For 10 crystals of space group P-62m I ran MACE-MPA-0 calculations in MACE 0.3.16 to get the formation energy and volume per atom. The values are in the table. The mean atomic mass is fixed by the formula, so it is not part of the calculated results.

| crystal | mean atomic mass (u) | formation energy (eV/atom) | volume per atom (Å³) |
|---|---|---|---|
| CaCdGe | 75.0 | -0.494 | 23.4 |
| Sc6VTe2 | 64.0 | -0.520 | 22.5 |
| Sc6NiTe2 | 64.8 | -0.689 | 21.8 |
| YAgSi | 75.0 | -0.609 | 20.2 |
| NbCrGe | 72.5 | -0.283 | 14.9 |
| TiCoGe | 59.8 | -0.608 | 13.8 |
| NiMoP | 61.9 | -0.326 | 12.9 |
| TaC | 96.5 | -0.143 | 12.2 |
| MnNiP | 48.2 | -0.580 | 11.3 |
| TaN | 97.5 | -1.035 | 11.2 |

The formation energy runs from -1.035 eV/atom for TaN up to -0.143 eV/atom for TaC. I checked whether the formation energy tracks the volume per atom, and in this set it does not in any clear way. The volume per atom hardly separates MnNiP from TaN (11.3 Å³ against 11.2 Å³), while the formation energy does: -0.580 eV/atom against -1.035 eV/atom.